### Shear modulus, density, bulk modulus and elastic constant C11 of crystals that contain indium

Here we have 9 crystals that contain indium. For each one, the shear modulus, density, bulk modulus and elastic constant C11 were calculated with PET-MAD-S 1.6 in UPET 0.3.1.

| crystal | shear modulus (GPa) | density (g/cm³) | bulk modulus (GPa) | C11 (GPa) |
|---|---|---|---|---|
| GaInBi2 (P3m1) | 17.8 | 7.092 | 37.21 | 63 |
| AlIn4As3P2 (I-4m2) | 29.4 | 4.907 | 62.33 | 108 |
| GaInSe3 (P6_3/mmc) | 17.9 | 5.623 | 62.64 | 85 |
| In2TeS2 (I4_1md) | 12.2 | 4.406 | 18.95 | 39 |
| InBiN2 (P4/mmm) | 84.0 | 9.921 | 151.49 | 261 |
| InBSb2 (R3m) | 28.3 | 5.972 | 53.04 | 79 |
| Ga2InHg3C3 (P-62m) | 34.6 | 9.254 | 84.58 | 188 |
| Lu6ZnInC2 (P4/mmm) | 69.0 | 9.985 | 94.20 | 196 |
| Ga3InN4 (Pm-3m) | 133.6 | 7.678 | 234.82 | 344 |

Put the bulk modulus next to the density. Where the bulk modulus is higher, the density is mostly higher as well. Not every pair follows this. For AlIn4As3P2, the bulk modulus is 62.33 GPa, above the 37.21 GPa of GaInBi2. But the density of AlIn4As3P2 is 4.907 g/cm³, which is lower than the 7.092 g/cm³ of GaInBi2. Here is another exception. Ga3InN4 has the higher bulk modulus, 234.82 GPa against 94.20 GPa for Lu6ZnInC2. Still, its density is lower: 7.678 g/cm³ against 9.985 g/cm³. In the table, Lu6ZnInC2 has the highest density. That value is 9.985 g/cm³. At the other end sits In2TeS2, with 4.406 g/cm³.